Calculated maximum atomic spin moment and gap between filled and empty levels of point defects in crystals that contain chlorine

Below are 6 point defects in crystals that contain chlorine with their maximum atomic spin moment and gap between filled and empty levels, as calculated using VASP 6.6.1 with HSEsol. All geometries come from an earlier relaxation with PBE.

```
crystal     crystal structure                                                               defect  max. spin moment of an atom (μB)  gap between filled and empty levels (eV)
NaScCl4                  Pbcn                                           Se-doped, cell of 24 atoms                             0.529                                      1.85
Na3ICl2                 P-3m1  S-doped, +2.4% biaxial strain in the (0001) plane, cell of 24 atoms                             0.489                                      0.00
Cs2AgBiCl6              Fm-3m                                           Si-doped, cell of 40 atoms                             0.262                                      0.00
CdCl2                       –                                  Cd vacancy, sheet, cell of 35 atoms                             0.214                                      0.23
Zr2BrN2Cl                   –                                    Bi-doped, sheet, cell of 24 atoms                             0.121                                      0.44
Cs2SnCl6                Fm-3m                                         Cs vacancy, cell of 35 atoms                             0.037                                      0.02
```

In this set, knowing the maximum atomic spin moment of a crystal says little about its gap between filled and empty levels.